Calculated values of mean nearest-neighbour distance and density for 9 crystals that contain niobium are collected in the table. The calculations used PET-OMAD-S in UPET 0.3.1. The mean atomic mass is not a result of the calculations but follows directly from the formula.

```
crystal,mean nearest-neighbour distance (Å),density (g/cm³),mean atomic mass (u)
NbWMo2 (Pm),2.731,12.2,117.16
TaNb5P6 (Pmm2),2.522,7.4,69.28
Nb2C (P-3m1),2.182,7.9,65.94
TaNb2WC2 (P3m1),2.157,11.9,95.77
Sr2NbWO6 (P4/m),2.149,7.1,54.80
NbVC2 (R-3m),2.123,7.0,41.97
NbN (P-62m),2.083,7.9,53.46
Ta2NbWO8 (C2/m),1.997,9.2,63.89
LaNbO4 (C2/c),1.978,5.9,49.30
```

Of the crystals in the table, NbWMo2 has the largest mean nearest-neighbour distance, 2.731 Å, and LaNbO4 the smallest mean nearest-neighbour distance, 1.978 Å. A tendency is clear: where the mean nearest-neighbour distance is larger, the mean atomic mass is mostly higher too. NbVC2 runs against this: its mean nearest-neighbour distance is larger than that of Ta2NbWO8 (2.123 Å against 1.997 Å), yet its mean atomic mass, 41.97 u, is lower than the 63.89 u of Ta2NbWO8. Not all of these crystals are known to exist outside calculations. Results of this kind do not show which ones can be made.